For 13 crystals of four elements, density of states near the Fermi level and volume per atom were calculated with PBEsol in GPAW 26.7.0, and the table gives the results. Not all of these crystals are necessarily possible to make, which these calculations cannot show, and some exist only on paper.

```
crystal,structure,DOS within 0.2 eV of the Fermi level (states/eV per atom),volume per atom (Å³)
ZrSi3Ge5Pb,P1,0.405,21.01
CuAgIrRu,P3m1,0.760,13.99
Al4CoNi2Ag,Pmmm,0.459,12.67
FeCoPt2B2,Fmm2,0.711,10.66
ZrTi2VSi4,Pmm2,0.569,15.03
GeSnPCl,R3m,0.095,22.53
In2Ni3Ag3Sb2,Pmm2,0.394,18.71
Ni4CuAuSn2,R-3m,0.511,13.57
NbV2WSi4,Pmm2,0.583,14.04
GeSnPb3C3,Pm,0.177,20.71
BaHfGe2Cl,Cc,0.406,25.74
HfTiSiGe,Pmm2,0.540,16.33
TiCrAlC,P-3m1,0.469,12.16
```

As a rule, though not in every case, the crystals with a higher density of states near the Fermi level have a smaller volume per atom. ZrTi2VSi4 and Al4CoNi2Ag go against this tendency. The density of states near the Fermi level of ZrTi2VSi4 is 0.569 states/eV per atom and that of Al4CoNi2Ag is 0.459 states/eV per atom, but the volume per atom of ZrTi2VSi4, 15.03 Å³, is larger than that of Al4CoNi2Ag, 12.67 Å³. For the 3 crystals that contain tin, the density of states near the Fermi level averages 0.261 states/eV per atom. The remaining crystals average 0.530 states/eV per atom.